## Results for nitrogen-doped crystals: substitution energy and distance to the site's neighbours

For 14 nitrogen-doped crystals, the substitution energy and distance to the site's neighbours were calculated with SevenNet-l3i5 in SevenNet. The values are collected in the following table.

| crystal | crystal structure | defect | substitution energy (eV) | mean distance to neighbours (Å) |
|---|---|---|---|---|
| SrCaO2 | R-3m | N-doped, cell of 28 atoms | 5.45 | 2.557 |
| La6In2CO | P4/mmm | N-doped, cell of 40 atoms | 2.76 | 2.551 |
| CdO | rock salt | N-doped, cell of 32 atoms | 4.01 | 2.378 |
| ZrTa6C7 | R-3m | N-doped, cell of 42 atoms | -1.29 | 2.305 |
| HfTa2C3 | P-3m1 | N-doped, cell of 24 atoms | -1.20 | 2.290 |
| Zr2AlC | P6_3/mmc | N-doped, cell of 32 atoms | -1.78 | 2.283 |
| Si3Ge2C | I-4m2 | N-doped, cell of 30 atoms | -0.79 | 2.116 |
| MnS | R-3m | N-doped, cell of 28 atoms | 1.58 | 2.102 |
| Mg2ZnCdO4 | P3m1 | N-doped, cell of 32 atoms | 4.05 | 2.041 |
| InGaZnO4 | R3m | N-doped, cell of 28 atoms | 4.34 | 1.999 |
| Ba3ZrTi2O9 | Cmm2 | N-doped, cell of 30 atoms | 4.98 | 1.980 |
| Ga2O3 | C2/m | N-doped, cell of 30 atoms | 4.72 | 1.975 |
| Si4SnC5 | P3m1 | N-doped, cell of 40 atoms | -0.78 | 1.942 |
| ReO3 | ReO3 type | N-doped, cell of 32 atoms | 3.38 | 1.852 |

Knowing the distance to the site's neighbours of a crystal in this table gives no clear indication of its substitution energy. The mean substitution energy is 4.21 eV among the 8 crystals that contain oxygen and -0.71 eV among the others. The defect energies are for neutral defects, with atoms exchanged against the pure elements.